### Table of mean nearest-neighbour distance, maximum zone-centre phonon frequency without LO shift and minimum optical phonon frequency for crystals that contain phosphorus

For 7 crystals that contain phosphorus, the table gives the mean nearest-neighbour distance, maximum zone-centre phonon frequency without LO shift and minimum optical phonon frequency as calculated in MACE 0.3.16 at the MACE-MPA-0 level.

```
crystal            mean nearest-neighbour distance (Å)  max. phonon at Γ, no LO shift (cm⁻¹)  min. optical phonon at Γ (cm⁻¹)
Ga3PO7 (R3m)                                    1.7315                               1067.47                            60.20
LaB5P (P4mm)                                    1.8795                               1156.34                           154.33
FeCo2WP2 (Pmn2_1)                               2.2339                                416.51                            89.67
MgIn4P4O (P-43m)                                2.3566                                392.82                           -99.14
Ca2InPO2 (I4/mmm)                               2.3569                                418.95                          -156.83
Li4Cu4As3P (Amm2)                               2.4783                                307.20                            75.12
Nb4AsP3 (Cm)                                    2.5320                                293.07                           127.94
```

In this table the minimum optical phonon frequency and the mean nearest-neighbour distance show no clear relation.

A negative frequency in the table stands for an imaginary frequency. It means that the structure is not stable in this form.